### Crystals of space group P-6m2: elastic constant C33, elastic constant C12 and elastic constant C44

The table below lists the elastic constant C33, elastic constant C12 and elastic constant C44 of 14 crystals of space group P-6m2, all calculated with PBEsol in Quantum ESPRESSO 7.5.

```
crystal    C33 (GPa)  C12 (GPa)  C44 (GPa)
Ta2NbN3        841.5        215      247.4
Nb3MoN4        644.0        231      161.7
NiRu3          564.5        197      129.6
SiC            532.0         91      103.0
Y2ScAlO6       253.0        132      100.4
TaNbC2         759.2        186       66.4
Ga2InCuO4      415.9         91       36.9
Ca3SeS2        123.0         35       33.8
Ca3Te2Se        92.2         28       25.1
Sr3Te2Se        79.0         25       23.7
BaAgAs          80.3         45       23.6
LaYBe3As4      105.2         55       22.6
Ba3Te2Se        65.5         24       21.1
RbBa2PCl2       47.5         20       10.4
```

Elastic constant C12 runs from 20 GPa for RbBa2PCl2 up to 231 GPa for Nb3MoN4. Taken across the table, the crystals with the higher elastic constant C12 mostly show the higher elastic constant C33 too. Y2ScAlO6 goes against this: its elastic constant C12 is higher than that of SiC (132 GPa against 91 GPa), yet its elastic constant C33 is lower (253.0 GPa against 532.0 GPa).